### Change in volume per atom, distance to the site's neighbours and maximum gap near the Fermi level of point defects in crystals that contain germanium from calculation

The following table gives change in volume per atom, distance to the site's neighbours and maximum gap near the Fermi level for 7 point defects in crystals that contain germanium. The values were obtained with r2SCAN, as implemented in GPAW 26.7.0.

| crystal | crystal structure | defect | change in volume (%) | mean distance to neighbours (Å) | max. gap near the Fermi level (eV) |
|---|---|---|---|---|---|
| SiGe | zinc blende | C-doped, cell of 32 atoms | -3.2 | 2.0863 | 0.52 |
| Ge2TeSe | Cm | 12.5% As | -2.4 | 2.8308 | 0.43 |
| Ge | P6_3/mmc | Si-doped, cell of 32 atoms | -0.4 | 2.4255 | 0.28 |
| HfGeO4 | Cmmm | 25% F, −0.8% biaxial strain in the (010) plane | -0.3 | 2.0747 | 2.61 |
| SiGe2 | P3m1 | 8.33% Ga | 0.4 | 2.4351 | 0.39 |
| Si13Ge3 | Cm | Ga-doped, cell of 32 atoms | 0.5 | 2.4155 | 0.47 |
| Si3Ge3N8 | R3 | Sb-doped, cell of 28 atoms | 3.2 | 2.0443 | 1.47 |

Of the crystals listed, HfGeO4 with 25% F has the largest maximum gap near the Fermi level (2.61 eV) and Si-doped Ge the smallest (0.28 eV). As a tendency, the distance to the site's neighbours is smaller for the crystals with a larger maximum gap near the Fermi level. Ge2TeSe with 12.5% As does not follow this tendency: its maximum gap near the Fermi level is larger than that of Si-doped Ge (0.43 eV compared with 0.28 eV), yet its distance to the site's neighbours is larger (2.8308 Å compared with 2.4255 Å).